# Calculated minimum direct gap, density and mean nearest-neighbour distance of crystals that contain oxygen

Using PBEsol in Quantum ESPRESSO 7.5, we obtain the minimum direct gap, density and mean nearest-neighbour distance of 9 crystals that contain oxygen. The table below lists the results. The mean atomic mass is given by the formula and is not a calculated result.

| crystal | minimum direct gap (eV) | mean atomic mass (u) | density (g/cm³) | mean nearest-neighbour distance (Å) |
|---|---|---|---|---|
| LaYTa2O8 (P2) | 4.163 | 60 | 7.7 | 1.99 |
| Ba4PtO6 (R-3c) | 1.895 | 76 | 7.4 | 2.30 |
| HfSnO4 (Pmmn) | 1.913 | 60 | 8.9 | 2.04 |
| AlO (Immm) | 2.057 | 21 | 2.8 | 1.89 |
| Y2Ti2O7 (Fd-3m) | 2.866 | 35 | 5.0 | 2.01 |
| ScIn2Cu3O6 (P-3m1) | 0.936 | 47 | 5.9 | 1.90 |
| HfTiO4 (Pmc2_1) | 3.095 | 48 | 4.4 | 1.89 |
| Sr3HfGeO7 (I4mm) | 3.183 | 52 | 6.4 | 2.09 |
| K3TaO8 (I-42m) | 3.377 | 36 | 4.0 | 1.84 |

HfSnO4 has the highest density in the table, 8.9 g/cm³, and AlO has the lowest, 2.8 g/cm³. The density and the mean atomic mass largely go together: a higher density usually comes with a higher mean atomic mass. An exception is HfSnO4: its density of 8.9 g/cm³ is higher than that of Ba4PtO6 (7.4 g/cm³), while its mean atomic mass of 60 u is lower than that of Ba4PtO6 (76 u). The lower density of Ba4PtO6 compared with HfSnO4 comes entirely from volume. Each atom of Ba4PtO6 occupies 17.2 Å³, each atom of HfSnO4 only 11.2 Å³, and this outweighs the heavier atoms of Ba4PtO6.